Results for crystals that contain tungsten: density, volume per atom and formation energy

The table below lists the density, volume per atom and formation energy of 15 crystals that contain tungsten, which I calculated with PBE in Quantum ESPRESSO. Unlike the other columns, the mean atomic mass was not calculated but obtained from the formula.

```
crystal      structure  density (g/cm³)  volume per atom (Å³)  formation energy (eV/atom)  mean atomic mass (u)
AgW4              Fmmm             17.1                 16.42                      0.2585                 168.6
CsWN2F          P4/mmm              8.1                 14.97                     -0.5569                  72.8
TaW2C3           P-6m2             14.9                 10.87                     -0.2169                  97.4
Zn3WS6           Fm-3m              4.4                 21.41                      0.2461                  57.2
VW           CsCl type             13.3                 14.61                     -0.0784                 117.4
InW3             Fm-3m             16.1                 17.15                      0.6091                 166.6
TaCo2W2         I4/mmm             15.5                 14.32                      0.0876                 133.3
NbWMo            P-3m1             12.5                 16.53                     -0.0742                 124.2
TaAl4W            Imma              8.3                 15.74                     -0.0849                  78.8
TiWO5           Pmn2_1              5.5                 13.46                     -2.4525                  44.5
NbWSiC             R3m              9.6                 13.72                     -0.1726                  79.2
HfTi2WC4          C2/m              9.7                 10.78                     -0.7084                  63.3
WAs           wurtzite             12.3                 17.51                      0.4654                 129.4
Cd2RhW         Heusler             12.3                 17.26                      0.7261                 127.9
TiTa2Nb2WN6        P-6             10.7                 11.21                     -1.0985                  72.0
```

- In this set, the density is highest for AgW4 and lowest for Zn3WS6.
- Looking at the densities and mean atomic masses together, a higher density is mostly accompanied by a higher mean atomic mass.
- This does not hold for TaW2C3 and WAs. Although the density of TaW2C3 is higher (14.9 g/cm³ compared with 12.3 g/cm³), its mean atomic mass of 97.4 u is lower than the 129.4 u of WAs.
- Density is the mean atomic mass divided by the volume per atom. The volume per atom is 17.51 Å³ for WAs and 10.87 Å³ for TaW2C3, so WAs ends up less dense even though its atoms are heavier.
- Of the crystals in the table, 3 contain titanium. Their mean density is 8.6 g/cm³, while that of the others is 12.0 g/cm³.